The table lists band gaps for 8 crystals of four elements, calculated with PBEsol+D3 in SIESTA. Structures were relaxed beforehand with PBEsol. Unlike the other columns, the mean atomic mass is taken from the formula.

```
crystal      structure  mean atomic mass (u)  band gap (eV)
Cs2AgSbCl6       Fm-3m                  70.8          1.158
Ag2BiSbS4         C2/m                  84.3          0.153
Cs2AgBiBr6      P4/mmm                 106.2          0.000
CsRbPb2Br6      Pmn2_1                 111.2          2.744
AlGa10SbP12         P1                  50.7          0.275
Cs2AgBiBr6      I4/mmm                 106.2          1.119
AlGa3SbAs3          Cm                  72.8          0.452
Ag2BiPS4          C2/m                  73.0          0.000
```

Mean band gap: 1.255 eV for the 4 crystals that contain caesium, 0.220 eV for the rest. Across the table, mean atomic mass and band gap vary without a clear relation.